Densities for a set of crystals of space group P4mm

For 10 crystals of space group P4mm, densities were calculated with PBEsol using VASP. The results are given below. Mean atomic mass is given for reference and is fixed by the formula of each crystal.

```
crystal,density (g/cm³),mean atomic mass (u)
NaCl,2.37,29.2
Mg3ZnS4,3.26,33.3
RbBr,3.91,82.7
SrMg3O4,3.95,28.1
Zr2P3S,5.18,51.2
AlCu,5.82,45.3
La2BrClO2,5.94,70.9
SnSe,6.25,98.8
BiS,9.16,120.5
AuGe,12.51,134.8
```

Crystals with a higher mean atomic mass tend to have a higher density as well. Compared with AlCu, RbBr has a higher mean atomic mass (82.7 u against 45.3 u) but a lower density (3.91 g/cm³ against 5.82 g/cm³), contrary to the tendency. The lower density of RbBr compared with AlCu comes from the volume per atom alone. It is 35.1 Å³ in RbBr and 12.9 Å³ in AlCu, which more than compensates for the heavier atoms of RbBr. The comparison of Mg3ZnS4 with SrMg3O4 runs against the tendency too: mean atomic mass is 33.3 u for Mg3ZnS4 and 28.1 u for SrMg3O4, so Mg3ZnS4 has the higher mean atomic mass, but density is 3.26 g/cm³ for Mg3ZnS4 and 3.95 g/cm³ for SrMg3O4, which makes it lower for Mg3ZnS4. Its heavier atoms would make Mg3ZnS4 denser than SrMg3O4 if both packed equally tightly. They do not: the volume per atom of Mg3ZnS4 is 17.0 Å³, that of SrMg3O4 11.8 Å³, and this is what makes Mg3ZnS4 the less dense crystal. The highest density in the table belongs to AuGe (12.51 g/cm³), the lowest to NaCl (2.37 g/cm³).